# Calculated net spin moment per atom and Fermi velocity of crystals that contain palladium

For 11 crystals that contain palladium, the net spin moment per atom and Fermi velocity given below were calculated with r2SCAN using GPAW. Structural relaxation preceded the calculations and was done with PBEsol.

```
crystal   structure  net moment per atom (μB)  mean Fermi velocity (×10⁵ m/s)
Co3Pd         P-6m2                     1.459                           3.623
Fe2CoPd      I4/mmm                     1.944                           3.608
CoPd           R-3m                     1.111                           3.906
CoPd        WC type                     1.153                           3.804
VPd3     Cu3Au type                     0.344                           3.013
Ni2Pd         P-3m1                     0.627                           3.267
Fe2CoPd      P4/mmm                     1.979                           4.097
Ni2Pd          Immm                     0.640                           3.015
Fe2Pd          Immm                     2.077                           4.087
Ni2Pd        I4/mmm                     0.614                           3.212
FeCo2Pd      P4/mmm                     1.730                           4.340
```

Among these crystals the net spin moment per atom is largest for Fe2Pd (2.077 μB) and smallest for VPd3 (0.344 μB). Fermi velocity and net spin moment per atom tend to rise together, a higher Fermi velocity mostly going with a larger net spin moment per atom. Although the Fermi velocity of CoPd (R-3m) is higher than that of Fe2CoPd (I4/mmm) (3.906 ×10⁵ m/s against 3.608 ×10⁵ m/s), its net spin moment per atom is smaller (1.111 μB against 1.944 μB). FeCo2Pd and Fe2Pd also depart from the tendency: FeCo2Pd has the higher Fermi velocity (4.340 ×10⁵ m/s against 4.087 ×10⁵ m/s), yet its net spin moment per atom is smaller (1.730 μB against 2.077 μB). The net spin moment per atom averages 1.933 μB among the 4 crystals that contain iron and 0.850 μB among the rest.